The table below lists the band gap and mean nearest-neighbour distance of 9 films that contain indium, all calculated with PBEsol in Quantum ESPRESSO.

```
crystal	crystal structure	film	band gap (eV)	mean nearest-neighbour distance (Å)
AlIn(001)	–	9 Å, Al at the surface	0.000	2.9670
InS(010)	Pnnm	10.7 Å	0.000	2.5754
Ti2InC(11-20)	P6_3/mmc	4.7 Å	0.000	2.2472
In2CO(11-20)	P-6m2	7.7 Å	0.000	2.1630
Sc2InN3(10-10)	P-3m1	11.2 Å	0.318	2.1176
Sc3InN4(100)	I4/mmm	4.5 Å	1.377	2.1488
In4Au(100)	C2/m	6.1 Å	0.000	2.8206
YInN2(110)	P4/mmm	7.2 Å	0.000	2.3196
LiIn(110)	–	10 Å, Li at the surface	0.000	2.7877
```

The mean nearest-neighbour distance ranges from 2.1176 Å for Sc2InN3(10-10) to 2.9670 Å for AlIn(001). Crystals with a larger band gap mostly have a smaller mean nearest-neighbour distance, although this is a tendency rather than a strict rule. Compare Sc3InN4(100) with Sc2InN3(10-10). Although Sc3InN4(100) has the larger band gap of the two (1.377 eV against 0.318 eV), its mean nearest-neighbour distance of 2.1488 Å is larger than the 2.1176 Å of Sc2InN3(10-10).